## Densities of states near the Fermi level of crystals that contain silver

Calculations with PBE in FLEUR MaX-R8.1 gave the densities of states near the Fermi level of 18 crystals that contain silver. The table below shows the results. All structures were first relaxed with LDA. The values were then calculated on these structures. The mean atomic mass was not computed in the calculations. It is derived from the formula.

| crystal | structure | DOS within 0.2 eV of the Fermi level (states/eV per atom) | mean atomic mass (u) |
|---|---|---|---|
| La2GaCdAg4 | R-3m | 0.54 | 111.43 |
| La2ZnGaAg4 | R-3m | 0.52 | 105.55 |
| Ag2AuPd3 | Amm2 | 0.48 | 122.00 |
| SrZn2Ag2 | I4/mmm | 0.45 | 86.82 |
| Mg2Cu3Ag | R-3m | 0.41 | 57.85 |
| Ag2AuSn3 | Cmmm | 0.38 | 128.14 |
| Ag2PdSn | Pmmn | 0.33 | 110.22 |
| In4Ag3 | I4/mmm | 0.32 | 111.84 |
| InAgAu3 | P3m1 | 0.32 | 162.72 |
| SrAg2Sn2 | I4/mmm | 0.31 | 108.16 |
| In3Ag2Au | Amm2 | 0.29 | 126.19 |
| La2GaAg4Pb | R-3m | 0.29 | 123.28 |
| Ag3Bi | Cu3Au type | 0.29 | 133.15 |
| Ag3Sn | Cu3Au type | 0.28 | 110.58 |
| Ag3Sn | Pmmn | 0.27 | 110.58 |
| Cu5AgSn2 | Pm | 0.26 | 82.88 |
| Cu3Ag3Sn2 | Pm | 0.26 | 93.96 |
| Al4Ni2CuAg | P4/mmm | 0.23 | 49.59 |

Of the crystals in the table, La2GaCdAg4 has the highest density of states near the Fermi level, at 0.54 states/eV per atom. Al4Ni2CuAg has the lowest, at 0.23 states/eV per atom. Knowing the mean atomic mass of a crystal in this table says little about its density of states near the Fermi level. The table holds 3 crystals that contain lanthanum. The mean density of states near the Fermi level is 0.45 states/eV per atom for these and 0.33 states/eV per atom for the rest. La2GaCdAg4 and Ag3Sn (Cu3Au type) show how the density of states near the Fermi level can differ at a similar mean atomic mass. The mean atomic mass is 111.43 u and 110.58 u. The density of states near the Fermi level is 0.54 states/eV per atom and 0.28 states/eV per atom.